The table below lists the formation energies of 12 crystals that contain magnesium, as calculated with PBE in GPAW. The mean atomic mass is not a calculated result. It follows directly from the chemical formula.

```json
[
  {"crystal": "MgCdHg2Te3S", "structure": "Amm2", "mean atomic mass (u)": 119.09, "formation energy (eV/atom)": -0.4461},
  {"crystal": "MgAu", "structure": "CsCl type", "mean atomic mass (u)": 110.64, "formation energy (eV/atom)": -0.6220},
  {"crystal": "MgMnAs2", "structure": "R3m", "mean atomic mass (u)": 57.27, "formation energy (eV/atom)": -0.0322},
  {"crystal": "Mg2ZnPd", "structure": "Heusler", "mean atomic mass (u)": 55.10, "formation energy (eV/atom)": -0.4148},
  {"crystal": "MgCdS2", "structure": "P4/mmm", "mean atomic mass (u)": 50.21, "formation energy (eV/atom)": -0.9580},
  {"crystal": "MgCd2TeO6", "structure": "Fm-3m", "mean atomic mass (u)": 47.27, "formation energy (eV/atom)": -1.2164},
  {"crystal": "MgSnO3", "structure": "R3m", "mean atomic mass (u)": 38.20, "formation energy (eV/atom)": -1.6757},
  {"crystal": "Mg2Ni", "structure": "I4/mcm", "mean atomic mass (u)": 35.77, "formation energy (eV/atom)": -0.1725},
  {"crystal": "MgCoSn2H6", "structure": "Amm2", "mean atomic mass (u)": 32.67, "formation energy (eV/atom)": 0.2570},
  {"crystal": "Mg14SiSb", "structure": "Amm2", "mean atomic mass (u)": 30.63, "formation energy (eV/atom)": 0.0056},
  {"crystal": "MgZrB2O6", "structure": "R-3", "mean atomic mass (u)": 23.31, "formation energy (eV/atom)": -2.7979},
  {"crystal": "Li2Mg", "structure": "I4/mmm", "mean atomic mass (u)": 12.73, "formation energy (eV/atom)": -0.0454}
]
```

Looking at the formation energy column, MgCoSn2H6 stands at the top with 0.2570 eV/atom, whereas MgZrB2O6, at −2.7979 eV/atom, has the lowest formation energy of the table. The formation energy gives little indication of the mean atomic mass here, since the two do not follow each other in any clear way. A mean formation energy of −1.8967 eV/atom is found for the 3 crystals that contain oxygen, and one of −0.2698 eV/atom for the remaining crystals. Calculations of this kind do not show whether all of these crystals can be made, and some of them exist only on paper.